We calculated the band gap, volume per atom and formation energy of 12 crystals of space group C222 with LDA, using CP2K. The values are collected below.

| crystal | band gap (eV) | volume per atom (Å³) | formation energy (eV/atom) |
|---|---|---|---|
| Al6SbAs4P | 1.192 | 22.8 | −0.45 |
| In6SbAsP4 | 0.000 | 26.7 | −0.18 |
| SiSn | 0.000 | 20.6 | 0.31 |
| Ga6AsP5 | 1.370 | 20.1 | −0.41 |
| Al5InSb6 | 1.108 | 29.2 | −0.18 |
| In6AsP5 | 0.346 | 25.3 | −0.22 |
| Y2Sc5GaN8 | 0.166 | 11.6 | −1.99 |
| Si2SnO6 | 3.611 | 15.5 | −2.45 |
| Ge2SnO6 | 2.830 | 17.3 | −1.65 |
| GaInSb2 | 0.000 | 24.5 | 0.01 |
| Al5InAs6 | 1.486 | 23.1 | −0.45 |
| Y2Sc5AlN8 | 0.000 | 11.4 | −2.11 |

There is a general tendency for the formation energy to be higher in crystals where the volume per atom is larger. In6AsP5 goes against this tendency. Its volume per atom is larger than that of SiSn (25.3 Å³ against 20.6 Å³), yet its formation energy is lower (−0.22 eV/atom against 0.31 eV/atom).

Across the table the formation energy ranges from −2.45 eV/atom for Si2SnO6 to 0.31 eV/atom for SiSn. Averaged over the 5 crystals that contain indium, the formation energy is −0.20 eV/atom. For the rest it is −1.25 eV/atom.